**Minimum direct gaps across crystals of two elements**

The minimum direct gaps below were calculated for 11 crystals of two elements with LAK, using VASP 6.6.1. The structures were relaxed beforehand with PBE, a different method. Unlike the other columns, the mean atomic mass is taken from the formula.

```
crystal,structure,minimum direct gap (eV),mean atomic mass (u)
FeSi,P2_13,0.60,42.0
SrTe,rock salt,2.99,107.6
SiGe3,P6_3mc,0.75,61.5
KBr,rock salt,4.81,59.5
OsAs2,Pnnm,1.23,113.4
Al2O3,Ia-3,6.36,20.4
HfO2,Pca2_1,5.28,70.2
SnO2,fluorite,1.97,50.2
Ga2O3,R-3c,3.58,37.5
Si3Sn,P3m1,0.61,50.7
PbS,rock salt,1.13,119.6
```

Of all entries, Al2O3 has the largest minimum direct gap (6.36 eV) and FeSi the smallest minimum direct gap (0.60 eV). No clear trend connects minimum direct gap with mean atomic mass in this table. Of the crystals, 3 contain silicon. Their mean minimum direct gap is 0.65 eV, against 3.42 eV for the others.